VASP 6.6.1 calculations with PBE gave the birefringence, refractive index and minimum optical phonon frequency of the 10 crystals that contain aluminium in the table.

```
crystal	structure	birefringence, extraordinary less ordinary index	long-wavelength refractive index	min. optical phonon at Γ (cm⁻¹)
Li2ScAlO4	P-3m1	-0.21	1.855	-177.7
HfAl2SnO6	P4/mmm	-0.18	2.605	-221.4
AlGaAg2O4	P-3m1	-0.08	2.438	45.5
La2ScAlO6	R-3	-0.07	2.216	25.3
Ca2TaAlO6	P4/mmm	-0.03	2.130	-72.7
MgAl2S4	spinel	0.00	2.356	133.0
AlF3	ReO3 type	0.00	1.379	212.7
ZnAl2S4	spinel	0.00	2.528	120.2
ScAlN2	P-4m2	0.04	2.433	269.9
Al3GaS6	R3	0.04	2.834	107.6
```

The minimum optical phonon frequency is highest for ScAlN2 (269.9 cm⁻¹) and lowest for HfAl2SnO6 (-221.4 cm⁻¹). In this table, a higher minimum optical phonon frequency usually comes with a higher birefringence. An exception: AlF3 has a higher minimum optical phonon frequency than Al3GaS6 (212.7 cm⁻¹ against 107.6 cm⁻¹), yet its birefringence is lower (0.00 against 0.04). If the table is split, the 5 crystals that contain oxygen come to a mean minimum optical phonon frequency of -80.2 cm⁻¹, the rest to 168.7 cm⁻¹. The phonon table gives imaginary frequencies with a minus sign. Their presence means that the structure is not stable in this form.